# Calculated lattice parameter a, bulk modulus and Poisson's ratio of crystals with the bcc structure

The table below lists the lattice parameter a, bulk modulus and Poisson's ratio of 6 crystals with the bcc structure, calculated with CHGNet 0.3.0 in the chgnet package.

| crystal | a (Å) | bulk modulus (GPa) | Poisson's ratio |
|---|---|---|---|
| Fe | 2.8472 | 109.32 | 0.391 |
| V | 2.9964 | 161.20 | 0.367 |
| Mo | 3.1688 | 291.77 | 0.422 |
| W | 3.1854 | 264.45 | 0.405 |
| Nb | 3.3302 | 131.75 | 0.464 |
| Ta | 3.3239 | 194.85 | 0.434 |

Nb has the highest Poisson's ratio, 0.464, and V the lowest, 0.367. Where the Poisson's ratio is higher, the lattice parameter a is usually larger too. An exception is Fe: its Poisson's ratio is higher than that of V (0.391 against 0.367), yet its lattice parameter a is smaller (2.8472 Å against 2.9964 Å).